Entries: 10 crystals of three elements. For each, mean nearest-neighbour distance and Fermi velocity as calculated with PBEsol (VASP 6.6.1).

| crystal | mean nearest-neighbour distance (Å) | mean Fermi velocity (×10⁵ m/s) |
|---|---|---|
| InPbO2 (P4/mmm) | 2.5232 | 5.020 |
| VSiC2 (R3m) | 1.9013 | 2.647 |
| AlIrMo2 (P4/mmm) | 2.7416 | 2.766 |
| BeOs2Si (Heusler) | 2.4801 | 7.855 |
| TaGaNi2 (Heusler) | 2.5575 | 3.641 |
| Zn2PI (P-6m2) | 2.6178 | 5.497 |
| GePbC2 (R3m) | 1.8407 | 6.398 |
| HfTiMo2 (P2/m) | 2.6841 | 4.197 |
| ScAlPd2 (Heusler) | 2.7308 | 6.353 |
| Cu2PtRh (C2/m) | 2.6094 | 3.793 |

Of all entries, AlIrMo2 has the largest mean nearest-neighbour distance and GePbC2 the smallest (2.7416 Å and 1.8407 Å). The table gives no clear link between mean nearest-neighbour distance and Fermi velocity. Pair AlIrMo2/ScAlPd2. Mean nearest-neighbour distance: 2.7416 Å/2.7308 Å, nearly equal. Fermi velocity: 2.766 ×10⁵ m/s/6.353 ×10⁵ m/s, clearly apart.